Crystals of two elements and their calculated elastic constant C12, mean nearest-neighbour distance and elastic constant C44

Calculated values of the elastic constant C12, mean nearest-neighbour distance and elastic constant C44 are reported for 16 crystals of two elements. All calculations were performed with MACE 0.3.16 at the MACE-MPA-0 level.

\begin{tabular}{lrrrr}
\hline
crystal & structure & C12 (GPa) & mean nearest-neighbour distance (Å) & C44 (GPa) \\
\hline
Li2O & antifluorite & 30.6 & 2.019 & 45.93 \\
Y2O3 & Ia-3 & 100.0 & 2.274 & 68.34 \\
NiSi & P2\_13 & 146.9 & 2.354 & 67.47 \\
VS & I4\_1md & 125.4 & 2.365 & 83.07 \\
Si13Ge & R3m & 53.4 & 2.368 & 42.12 \\
Co11Pd3 & P3m1 & 148.6 & 2.474 & 72.39 \\
Ni2Pd & CdI2 type & 138.0 & 2.515 & 73.08 \\
V13Cu3 & P4/mmm & 133.4 & 2.553 & 64.33 \\
In2S3 & R-3c & 72.3 & 2.578 & 17.75 \\
FeMo & CsCl type & 191.8 & 2.593 & 94.33 \\
Co3Ag & Cu3Au type & 139.9 & 2.614 & 108.03 \\
Ta2Ag & CdI2 type & 91.9 & 2.698 & 30.12 \\
CoW7 & Im-3m & 236.5 & 2.723 & 134.68 \\
Nb3Cd & Pm-3n & 78.5 & 2.724 & 44.87 \\
MgTi & CsCl type & 68.0 & 2.923 & 66.21 \\
In3Te4 & Fd-3m & 36.1 & 2.925 & 14.53 \\
\hline
\end{tabular}

The highest elastic constant C12 is found for CoW7 (236.5 GPa), the lowest for Li2O (30.6 GPa). A broad positive correlation between elastic constant C12 and elastic constant C44 is observed, with a higher elastic constant C12 mostly going together with a higher elastic constant C44. One counterexample is found in NiSi, whose elastic constant C12 is higher than that of VS (146.9 GPa against 125.4 GPa) while its elastic constant C44 is lower (67.47 GPa against 83.07 GPa). A similar exception is presented by In2S3 and Li2O. For In2S3, a higher elastic constant C12 was calculated (72.3 GPa, compared with 30.6 GPa for Li2O), but the elastic constant C44 obtained for In2S3 (17.75 GPa) is lower than that of Li2O, which amounts to 45.93 GPa. When the crystals are divided according to whether they contain cobalt, mean elastic constants C12 of 175.0 GPa (for the 3 that do) and 97.4 GPa (for the others) are obtained.